**Table: elastic constant C11, maximum zone-centre phonon frequency without LO shift, elastic constant C13 and elastic constant C44 for crystals that contain nitrogen**

Here are the calculated elastic constant C11, maximum zone-centre phonon frequency without LO shift, elastic constant C13 and elastic constant C44 for 11 crystals that contain nitrogen, obtained with MACE-MPA-0 in MACE.

| crystal | structure | C11 (GPa) | max. phonon at Γ, no LO shift (cm⁻¹) | C13 (GPa) | C44 (GPa) |
|---|---|---|---|---|---|
| TiTa2NbN4 | P3m1 | 621.4 | 639.0 | 165.9 | 146.07 |
| NbN | NiAs type | 584.9 | 613.2 | 254.9 | 182.47 |
| TaCrMo2N4 | P3m1 | 543.6 | 576.1 | 248.4 | 148.75 |
| Zr2Nb4C3N3 | P3m1 | 512.8 | 627.7 | 192.9 | 133.69 |
| Zr3C2N | P-3m1 | 508.4 | 591.1 | 145.8 | 188.58 |
| TaNb4N5 | I4/mmm | 421.2 | 555.5 | 200.0 | 41.35 |
| Al5GaN6 | P31m | 348.9 | 716.9 | 84.0 | 97.01 |
| TiAlN2 | P3m1 | 309.2 | 707.7 | 141.6 | 69.97 |
| TiSi5N8 | I-4 | 306.4 | 826.6 | 185.0 | 136.76 |
| GaBAsN | P3m1 | 164.1 | 591.3 | 50.5 | 39.76 |
| In2PN | P-4m2 | 123.6 | 402.9 | 64.6 | 33.62 |

In this table the maximum zone-centre phonon frequency without LO shift and the elastic constant C44 show no clear relation. Close in maximum zone-centre phonon frequency without LO shift (591.1 cm⁻¹ for Zr3C2N, 591.3 cm⁻¹ for GaBAsN), the two differ clearly in elastic constant C44: 188.58 GPa and 39.76 GPa.